The table lists the change in volume per atom and maximum gap near the Fermi level of 13 point defects in crystals that contain germanium, calculated with HISS in the unnamed plane-wave code.

```
crystal      crystal structure                      defect  change in volume (%)  max. gap near the Fermi level (eV)
Mg2GeO4                 spinel  Cd-doped, cell of 56 atoms                 1.590                                5.97
MgGeO3                     R-3                     16.7% S                21.263                                5.56
La2MgGeO6                  R-3  Sb-doped, cell of 70 atoms                 2.225                                4.93
CaGe2O5                    P-1                       5% Se                 4.888                                4.68
ZnGeO3                    Pnma   S-doped, cell of 40 atoms                 3.683                                4.41
GeO2                    rutile                    12.5% Se                 3.076                                3.77
CaTiGeO5                  C2/c   P-doped, cell of 32 atoms                 4.353                                2.51
Cu2HgGeS4               Pmn2_1  Cd-doped, cell of 32 atoms                -0.038                                1.95
ZnGeAs2                  I-42d  Sn-doped, cell of 32 atoms                 1.496                                1.43
SiGe9                      I-4  Sn-doped, cell of 40 atoms                 1.507                                1.14
CdAg2GeTe4               I-42m  Sn-doped, cell of 32 atoms                 1.300                                0.92
ZnGeSb2                  I-42d  Cd-doped, cell of 32 atoms                 1.252                                0.84
Ag2HgGeTe3S                 Cm  Se-doped, cell of 32 atoms                 0.810                                0.82
```

The maximum gap near the Fermi level ranges from 0.82 eV for Se-doped Ag2HgGeTe3S to 5.97 eV for Cd-doped Mg2GeO4. The change in volume per atom and the maximum gap near the Fermi level tend to rise together. An exception: P-doped CaTiGeO5, with a larger change in volume per atom than Cd-doped Mg2GeO4 (4.353 % against 1.590 %), has a maximum gap near the Fermi level of 2.51 eV, which is smaller than the 5.97 eV of Cd-doped Mg2GeO4. Another counterexample: the change in volume per atom is larger for Sn-doped CdAg2GeTe4 (1.300 %) than for Cd-doped Cu2HgGeS4 (-0.038 %), whereas the maximum gap near the Fermi level is smaller for Sn-doped CdAg2GeTe4 (0.92 eV) than for Cd-doped Cu2HgGeS4 (1.95 eV).